## Density and volume per atom in crystals of space group P-3m1

The table lists the density and volume per atom of 11 crystals of space group P-3m1. All values were calculated with AM05 in SIESTA.

| crystal | density (g/cm³) | volume per atom (Å³) |
|---|---|---|
| Cu3Pt2 | 13.113 | 14.7 |
| RhRu5 | 12.568 | 13.4 |
| InAg | 8.911 | 20.7 |
| Ga3Ag2 | 7.633 | 18.5 |
| LiCu3Sn2 | 6.732 | 17.9 |
| W2MoSe9 | 5.442 | 29.9 |
| Li2InRhO4 | 4.815 | 12.7 |
| Li2GaRhO4 | 4.546 | 11.4 |
| Sc2AlN3 | 4.291 | 10.2 |
| Li2AlRhO4 | 3.968 | 10.9 |
| Cr2MoO9 | 3.902 | 12.2 |

The volume per atom is largest for W2MoSe9, at 29.9 Å³. It is smallest for Sc2AlN3, at 10.2 Å³. The density and the volume per atom tend to rise together. A higher density usually goes with a larger volume per atom.

Cu3Pt2 and W2MoSe9 break the pattern. The density is 13.113 g/cm³ for Cu3Pt2 and 5.442 g/cm³ for W2MoSe9. The volume per atom is 14.7 Å³ for Cu3Pt2 and 29.9 Å³ for W2MoSe9, so that of Cu3Pt2 is smaller. Density is the mean atomic mass divided by the volume per atom. With mass in u and volume in Å³, the quotient times 1.6605 gives g/cm³. Along Li2AlRhO4 10.9 Å³, Li2GaRhO4 11.4 Å³, Li2InRhO4 12.7 Å³, only one element is replaced, each time by the next one down its group. Each step raises the volume per atom.